## Sheets that contain selenium: ionisation energy, effective hole mass and band gap

For this exercise we computed the ionisation energy, effective hole mass and band gap of 6 sheets that contain selenium with LDA, using CP2K 2026.2, and collected the results in the following table. The crystal structures used here had been relaxed beforehand with PBE+D3(BJ).

| crystal | form | ionisation energy (eV) | hole mass (mₑ) | band gap (eV) |
|---|---|---|---|---|
| Sb2Se3 | single layer | 5.3 | 0.58 | 0.74 |
| GaSe | single layer | 5.9 | 2.96 | 1.87 |
| MoSe2 | 3 layers | 5.1 | 0.85 | 0.90 |
| ZnCd3Se4 | 5 layers | 5.8 | 0.25 | 0.76 |
| As2Se3 | 3 layers | 5.0 | 0.36 | 0.94 |
| Mo2SeS3 | 2 layers | 5.7 | 1.11 | 1.15 |

As for the effective hole mass, the two ends of the range are marked by GaSe with 2.96 mₑ and by ZnCd3Se4 with 0.25 mₑ. As a rule, though not without exceptions, the crystals whose effective hole mass is larger are also those whose band gap is larger. You can see an exception in Sb2Se3 and ZnCd3Se4: Sb2Se3 has the larger effective hole mass of the two, 0.58 mₑ compared with 0.25 mₑ, and still its band gap (0.74 eV) is smaller than that of ZnCd3Se4 (0.76 eV).